Effective electron mass and Debye temperature across crystals that contain germanium

The following table covers 11 crystals that contain germanium and gives their effective electron mass and Debye temperature as calculated with r2SCAN in VASP. The formula alone sets the mean atomic mass, so this column is not a calculated result.

| crystal | electron mass (mₑ) | elastic Debye temperature (K) | mean atomic mass (u) |
|---|---|---|---|
| CsGeI3 (cubic perovskite) | 0.10 | 157.9 | 117 |
| CsGeI2Br (P4/mmm) | 0.10 | 166.4 | 108 |
| Cd2SiGeP4 (I-4) | 0.26 | 367.8 | 56 |
| GeSnS4 (I-4) | 0.42 | 206.6 | 53 |
| GeSnS4 (P222_1) | 0.47 | 211.1 | 53 |
| SiGe (P-6m2) | 0.32 | 467.6 | 50 |
| SiGe (zinc blende) | 0.26 | 476.1 | 50 |
| Be2SiGeAs2P2 (P1) | 0.31 | 526.5 | 41 |
| Si3Ge (P3m1) | 0.28 | 549.0 | 39 |
| GeSiC2 (P3m1) | 0.38 | 914.6 | 31 |
| SiGeO4 (F-43m) | 0.50 | 528.7 | 27 |

GeSiC2 tops the table in Debye temperature with 914.6 K. CsGeI3 sits at the bottom with 157.9 K. A higher Debye temperature usually goes with a lower mean atomic mass in this set. Cd2SiGeP4 and GeSnS4 (I-4) go the other way. Cd2SiGeP4 has the higher Debye temperature, 367.8 K against 206.6 K, and still its mean atomic mass is higher, 56 u against 53 u. For the 7 crystals that contain silicon, the Debye temperature averages 547.2 K. The rest average 185.5 K.